Films with (100) faces, calculated work function and density of states near the Fermi level

Each row gives work function and density of states near the Fermi level for one of 7 films with (100) faces. The values come from r2SCAN calculations in VASP 6.6.1.

```json
[
  {"crystal": "La4InTe3(100)", "crystal structure": "I4/mmm", "film": "12.8 Å", "work function (eV)": 3.1, "DOS within 0.2 eV of the Fermi level (states/eV per atom)": 0.4},
  {"crystal": "VNi2(100)", "crystal structure": "Immm", "film": "5.0 Å", "work function (eV)": 4.3, "DOS within 0.2 eV of the Fermi level (states/eV per atom)": 1.3},
  {"crystal": "Ta8W(100)", "crystal structure": "I4/mmm", "film": "19.6 Å", "work function (eV)": 3.8, "DOS within 0.2 eV of the Fermi level (states/eV per atom)": 0.9},
  {"crystal": "Cu2SnTe3(100)", "crystal structure": "Imm2", "film": "8.6 Å", "work function (eV)": 5.1, "DOS within 0.2 eV of the Fermi level (states/eV per atom)": 0.5},
  {"crystal": "ThPt2B2C(100)", "crystal structure": "I4/mmm", "film": "5.7 Å", "work function (eV)": 4.3, "DOS within 0.2 eV of the Fermi level (states/eV per atom)": 0.5},
  {"crystal": "V2In(100)", "crystal structure": "I4/mmm", "film": "7.9 Å", "work function (eV)": 3.6, "DOS within 0.2 eV of the Fermi level (states/eV per atom)": 1.1},
  {"crystal": "La2Ni2Sn(100)", "crystal structure": "P4/mbm", "film": "3.7 Å", "work function (eV)": 2.3, "DOS within 0.2 eV of the Fermi level (states/eV per atom)": 0.9}
]
```

In this table the work function and the density of states near the Fermi level show no clear relation.